Change in volume per atom and distance to the site's neighbours of point defects in crystals that contain silver, a worked exercise

Consider the following 15 point defects in crystals that contain silver. Their change in volume per atom and distance to the site's neighbours were calculated using VASP 6.6.1 at the LDA level, and the results are given in the table.

| crystal | crystal structure | defect | change in volume (%) | mean distance to neighbours (Å) |
|---|---|---|---|---|
| Ag2O | Pn-3m | H-doped, cell of 24 atoms | -6.66 | 1.865 |
| AgAuF4 | I4/mcm | 12.5% O | -2.83 | 1.921 |
| InAgO2 | R-3m | Ga-doped, cell of 28 atoms | -2.87 | 2.000 |
| LiAgCl2 | I4_1/amd | Ni-doped, cell of 32 atoms | -1.72 | 2.516 |
| Mn2AlAg | P4/mmm | 25% Cu | 0.24 | 2.662 |
| Cu2AgSn | P2_1/m | 25% Fe | -1.10 | 2.697 |
| Ag3SbS3 | R3c | Pb-doped, cell of 28 atoms | -0.49 | 2.701 |
| GaInAg2Te4 | I-4 | Ge-doped, cell of 32 atoms | 0.84 | 2.705 |
| AlAg | WC type | 8.33% Si, −0.8% biaxial strain in the (0001) plane | 0.08 | 2.804 |
| Ag | P6_3/mmc | Pd-doped, cell of 36 atoms | -0.46 | 2.816 |
| LiAg7 | Fm-3m | 14.3% In | 3.43 | 2.846 |
| Ti2Ag | I4/mmm | Au-doped, cell of 27 atoms | 0.02 | 2.853 |
| AgAu2Sn | P-6m2 | Pb-doped, cell of 32 atoms | 0.54 | 2.877 |
| Ag3Bi | Cu3Au type | Cd-doped, cell of 32 atoms | -1.51 | 2.906 |
| Ba2AgAuBi2 | P-6m2 | Pb-doped, cell of 24 atoms | 2.40 | 3.011 |

As a general tendency, where the distance to the site's neighbours is larger, the change in volume per atom is larger too. Compare Cd-doped Ag3Bi with Mn2AlAg with 25% Cu. The distance to the site's neighbours of Cd-doped Ag3Bi is larger (2.906 Å against 2.662 Å), while its change in volume per atom is smaller (-1.51 % against 0.24 %). The largest distance to the site's neighbours in the table belongs to Pb-doped Ba2AgAuBi2, at 3.011 Å, and the smallest to H-doped Ag2O, at 1.865 Å.